## Crystals that contain magnesium: electronic permittivity, birefringence, Debye temperature and static permittivity

The values below are calculated with LDA in Quantum ESPRESSO and cover the electronic permittivity, birefringence, Debye temperature and static permittivity of 9 crystals that contain magnesium.

| crystal | structure | electronic relative permittivity | birefringence, extraordinary less ordinary index | elastic Debye temperature (K) | static relative permittivity |
|---|---|---|---|---|---|
| MgO | rock salt | 3.189 | 0.000 | 956.73 | 9.75 |
| Mg2SiGeO6 | R3 | 3.403 | -0.072 | 813.80 | 9.91 |
| Mg3ZnO4 | P4/mmm | 3.646 | -0.026 | 801.71 | 12.24 |
| Mg2TiSiO6 | R3 | 4.076 | -0.184 | 822.90 | 13.40 |
| MgBe2N2 | P-3m1 | 4.603 | 0.074 | 1283.45 | 11.41 |
| MgSe | zinc blende | 4.816 | 0.000 | 244.78 | 7.17 |
| MgGeN2 | I-42d | 5.015 | 0.082 | 629.54 | 9.03 |
| MgS | rock salt | 5.597 | 0.000 | 588.88 | 14.34 |
| MgSe | rock salt | 6.740 | 0.000 | 401.99 | 16.91 |

MgBe2N2 has the highest Debye temperature in the table (1283.45 K), and MgSe (zinc blende) has the lowest Debye temperature (244.78 K). The electronic permittivity and the Debye temperature run in opposite directions, with a higher electronic permittivity generally going with a lower Debye temperature.

MgBe2N2 departs from this trend: its electronic permittivity is higher than that of Mg2SiGeO6 (4.603 against 3.403), yet its Debye temperature is higher (1283.45 K against 813.80 K). Moving one element down its group gives the series MgO 956.73 K, MgS 588.88 K, MgSe (rock salt) 401.99 K, and the Debye temperature drops at each step.